### Data set: transverse speed of sound, longitudinal speed of sound, Young's modulus and volume per atom of crystals of space group Cmmm that contain tungsten

The data set covers 10 crystals of space group Cmmm that contain tungsten. For each of them the transverse speed of sound, longitudinal speed of sound, Young's modulus and volume per atom were calculated in LAMMPS 22 Jul 2025 with EAM, and the results are listed in the table.

<table>
<tr><th>crystal</th><th>transverse speed of sound (km/s)</th><th>longitudinal speed of sound (km/s)</th><th>Young's modulus (GPa)</th><th>volume per atom (Å³)</th></tr>
<tr><td>CoW7</td><td>2.8</td><td>4.979</td><td>347.61</td><td>15.57</td></tr>
<tr><td>WMo</td><td>3.1</td><td>5.715</td><td>362.24</td><td>15.84</td></tr>
<tr><td>TaWMo4</td><td>3.0</td><td>5.684</td><td>305.63</td><td>16.01</td></tr>
<tr><td>TaW4Mo3</td><td>2.9</td><td>5.384</td><td>337.08</td><td>16.03</td></tr>
<tr><td>TaW7</td><td>2.7</td><td>5.046</td><td>367.94</td><td>16.07</td></tr>
<tr><td>TaW5</td><td>2.7</td><td>4.995</td><td>359.85</td><td>16.14</td></tr>
<tr><td>ZrTiW12</td><td>2.7</td><td>5.033</td><td>327.28</td><td>16.27</td></tr>
<tr><td>TaW3</td><td>2.6</td><td>4.897</td><td>333.16</td><td>16.29</td></tr>
<tr><td>Ti3TaW4</td><td>2.5</td><td>4.772</td><td>216.49</td><td>16.76</td></tr>
<tr><td>TaW</td><td>2.4</td><td>4.628</td><td>274.99</td><td>16.77</td></tr>
</table>

Of all entries, WMo has the highest transverse speed of sound, at 3.1 km/s, while TaW has the lowest transverse speed of sound, at 2.4 km/s. Across the table, crystals with a larger volume per atom tend to have a lower transverse speed of sound, although the trend is not strict. One departure from this trend is TaWMo4: its volume per atom of 16.01 Å³ is larger than that of CoW7 (15.57 Å³), yet its transverse speed of sound, 3.0 km/s, is higher than the 2.8 km/s of CoW7. Splitting the table into the 3 crystals that contain molybdenum and all others gives mean transverse speeds of sound of 3.0 km/s and 2.6 km/s, respectively.